Calculated mean nearest-neighbour distance and density for crystals of space group P-43m that contain nitrogen

The table lists the mean nearest-neighbour distance and density of 6 crystals of space group P-43m that contain nitrogen, as calculated with PET-OMat-S+D3(BJ) in UPET. Unlike the other values, the mean atomic mass is obtained from the formula alone.

| crystal | mean atomic mass (u) | mean nearest-neighbour distance (Å) | density (g/cm³) |
|---|---|---|---|
| GaIn3N4 | 59 | 2.052 | 6.69 |
| AlIn3N4 | 53 | 2.011 | 6.24 |
| Ga3InN4 | 48 | 1.993 | 6.31 |
| Sc3InN4 | 38 | 2.109 | 4.33 |
| Al3InN4 | 31 | 1.940 | 4.51 |
| GaAl3N4 | 26 | 1.901 | 4.01 |

Sc3InN4 has the largest mean nearest-neighbour distance of the table, 2.109 Å, and GaAl3N4 the smallest, 1.901 Å. Crystals with a larger mean nearest-neighbour distance tend to have a higher mean atomic mass as well. This does not hold for Sc3InN4 and AlIn3N4. The mean nearest-neighbour distance of Sc3InN4 is larger, 2.109 Å against 2.011 Å, while its mean atomic mass is lower, 38 u against 53 u.